### A comparison of Fermi velocity and density of states at the Fermi level across crystals of two elements

Here we consider 10 crystals of two elements and report their Fermi velocity and density of states at the Fermi level, which were calculated at the PBEsol level with VASP 6.6.1. The structures used here had previously been relaxed with PBE. The mean atomic mass simply reflects the formula of each crystal and is not a calculated result.

```json
[
  {"crystal": "NbGe2", "structure": "I4/mmm", "mean Fermi velocity (×10⁵ m/s)": 7.12, "DOS at the Fermi level (states/eV per atom)": 0.3, "mean atomic mass (u)": 79},
  {"crystal": "MnW", "structure": "Cmmm", "mean Fermi velocity (×10⁵ m/s)": 4.48, "DOS at the Fermi level (states/eV per atom)": 0.8, "mean atomic mass (u)": 119},
  {"crystal": "MnW", "structure": "R-3m", "mean Fermi velocity (×10⁵ m/s)": 4.13, "DOS at the Fermi level (states/eV per atom)": 1.2, "mean atomic mass (u)": 119},
  {"crystal": "Ag2O", "structure": "CdI2 type", "mean Fermi velocity (×10⁵ m/s)": 3.58, "DOS at the Fermi level (states/eV per atom)": 0.7, "mean atomic mass (u)": 77},
  {"crystal": "TiGe", "structure": "P6_3/mmc", "mean Fermi velocity (×10⁵ m/s)": 3.31, "DOS at the Fermi level (states/eV per atom)": 0.3, "mean atomic mass (u)": 60},
  {"crystal": "CoB", "structure": "Cmcm", "mean Fermi velocity (×10⁵ m/s)": 3.21, "DOS at the Fermi level (states/eV per atom)": 0.3, "mean atomic mass (u)": 35},
  {"crystal": "MnB", "structure": "Cmcm", "mean Fermi velocity (×10⁵ m/s)": 3.14, "DOS at the Fermi level (states/eV per atom)": 0.5, "mean atomic mass (u)": 33},
  {"crystal": "FeB", "structure": "Cmcm", "mean Fermi velocity (×10⁵ m/s)": 2.85, "DOS at the Fermi level (states/eV per atom)": 0.8, "mean atomic mass (u)": 33},
  {"crystal": "Ag2Ru", "structure": "antifluorite", "mean Fermi velocity (×10⁵ m/s)": 2.66, "DOS at the Fermi level (states/eV per atom)": 0.4, "mean atomic mass (u)": 106},
  {"crystal": "FeO", "structure": "P4_2/mmc", "mean Fermi velocity (×10⁵ m/s)": 1.66, "DOS at the Fermi level (states/eV per atom)": 0.9, "mean atomic mass (u)": 36}
]
```

Averaged over the 3 crystals that contain manganese, the density of states at the Fermi level is 0.8 states/eV per atom, while the remaining crystals average 0.5 states/eV per atom. The density of states at the Fermi level does not follow the mean atomic mass in any recognizable way across these crystals.